# Calculated minimum direct gaps for crystals of space group I-4m2

Below are 11 crystals of space group I-4m2. We calculated their minimum direct gaps with HSEsol, using VASP 6.6.1. Before these calculations, the structures were relaxed with a different method, LDA. The mean atomic mass is not a calculated result. It follows from the formula.

```
crystal     mean atomic mass (u)  minimum direct gap (eV)
In3Sb2As                     110                    0.334
Ga3Sb2As                      88                    0.860
Al3Sb2As                      67                    1.599
Cd4HgSeS4                     86                    1.603
Cd4PbSeS4                     86                    1.850
Mg2CdHg2S5                    72                    1.916
HfTiO4                        48                    4.037
YTaSi2O8                      38                    5.378
LuTaSi2O8                     45                    5.401
ScTaSi2O8                     34                    5.732
TaAlSi2O8                     33                    6.140
```

Compare the mean atomic mass and minimum direct gap columns. Mostly, where the mean atomic mass is higher, the minimum direct gap is smaller. Compare Cd4PbSeS4 (mean atomic mass 86 u, minimum direct gap 1.850 eV) with Al3Sb2As (mean atomic mass 67 u, minimum direct gap 1.599 eV). Cd4PbSeS4 has the higher mean atomic mass, yet the larger minimum direct gap. TaAlSi2O8 has the largest minimum direct gap in the table, with 6.140 eV. In3Sb2As has the smallest minimum direct gap, with 0.334 eV.